Worked example: formation energy, density and volume per atom of crystals of space group I4/mmm

Here we look at 9 crystals of space group I4/mmm. Their formation energy, density and volume per atom, given in the table, come from calculations with PBEsol carried out in VASP 6.6.1.

```
crystal,formation energy (eV/atom),density (g/cm³),volume per atom (Å³)
Au2SeO2,0.478,11.845,14.2
SrC2,0.087,3.337,18.5
Al2CuAg2,-0.132,7.455,14.8
LuNi2SiB2,-0.163,7.697,12.3
GdCr2Ge2,-0.317,8.247,16.4
BaBe2Sb2,-0.340,5.636,23.5
BaAg2As2,-0.497,7.360,22.7
LaNi2Sn2,-0.558,8.091,20.3
Hf4NbC5,-0.961,12.056,11.9
```

As a rule, though not without exceptions, a larger volume per atom goes together with a lower density in this table. GdCr2Ge2 and LuNi2SiB2 go against this tendency. GdCr2Ge2 has the larger volume per atom (16.4 Å³ against 12.3 Å³), yet its density is higher: 8.247 g/cm³ against 7.697 g/cm³. At first sight one might expect LuNi2SiB2 to be denser, because its atoms take up less room. The atoms of GdCr2Ge2, however, are heavier on average, with a mean mass of 81.30 u compared with 57.01 u for LuNi2SiB2. Density is the mean atomic mass divided by the volume per atom, and here the larger mass wins, so GdCr2Ge2 is the denser crystal. Likewise, BaAg2As2 has a larger volume per atom than SrC2 (22.7 Å³ versus 18.5 Å³), but its density is higher, with 7.360 g/cm³ for BaAg2As2 compared with 3.337 g/cm³ for SrC2. The density of BaAg2As2 exceeds that of SrC2 even though BaAg2As2 has the larger volume per atom. This is explained by the mean atomic mass, which is 100.58 u for BaAg2As2 and only 37.21 u for SrC2. Because density equals mean atomic mass over volume per atom, the heavier atoms of BaAg2As2 more than make up for the extra room they occupy.